# Mean nearest-neighbour distance and formation energy for crystals of space group R-3

This table collects 15 crystals of space group R-3 together with their mean nearest-neighbour distance and formation energy. The values come from calculations with PBE, run in VASP. The mean atomic mass in the table is not a result of the calculations. It follows directly from the chemical formula.

```
crystal,mean nearest-neighbour distance (Å),mean atomic mass (u),formation energy (eV/atom)
LaMo6Se8,2.58,90,-0.761
AgMo6S8,2.42,63,-0.652
LaTaPb2O6,2.18,83,-2.339
ScIn3O6,2.13,49,-2.034
Sc4Zr3O12,2.08,34,-3.432
Na2LiOs2O6,2.07,48,-1.270
In6WO12,2.04,56,-1.684
La2MnAlO6,2.04,46,-2.940
La2AlGaO6,2.04,47,-2.993
Li2IrWO6,1.95,49,-1.713
Ti8O13,1.95,28,-2.955
ScAlGa2O6,1.94,31,-2.495
W3MoO12,1.91,52,-2.075
MgCu2Si2O6,1.73,28,-1.799
MnFeC2O6,1.48,23,-1.327
```

Of all the crystals in the table, LaMo6Se8 has the largest mean nearest-neighbour distance, 2.58 Å, and MnFeC2O6 has the smallest, 1.48 Å. There is a tendency here: a higher mean atomic mass usually goes along with a larger mean nearest-neighbour distance. Here is one case that does not fit: the mean atomic mass is 52 u for W3MoO12 and 34 u for Sc4Zr3O12, while the mean nearest-neighbour distance is 1.91 Å for W3MoO12 and 2.08 Å for Sc4Zr3O12, so W3MoO12 has the smaller mean nearest-neighbour distance of the two.